Crystals that contain strontium: minimum direct gaps

For this table we took 9 crystals that contain strontium and ran HSE06 calculations in PySCF 2.15.1 to get their minimum direct gaps. We did not relax the structures in these runs. That had been done beforehand with PBE. Unlike the other columns, the mean atomic mass needed no calculation, since the formula fixed it.

| crystal | structure | mean atomic mass (u) | minimum direct gap (eV) |
|---|---|---|---|
| SrTe | rock salt | 107.6 | 3.062 |
| SrSe | rock salt | 83.3 | 3.626 |
| SrHfO3 | cubic perovskite | 62.8 | 5.767 |
| SrS | rock salt | 59.8 | 4.500 |
| SrO | rock salt | 51.8 | 5.076 |
| SrZrO3 | cubic perovskite | 45.4 | 5.154 |
| SrF2 | fluorite | 41.9 | 8.923 |
| SrTiO3 | Amm2 | 36.7 | 3.925 |
| SrTiO3 | cubic perovskite | 36.7 | 3.556 |

We looked for a link between minimum direct gap and mean atomic mass and, for these crystals, did not find a clear one. Looking down the minimum direct gap column, SrF2 came out on top with 8.923 eV, while SrTe was at the other end with 3.062 eV.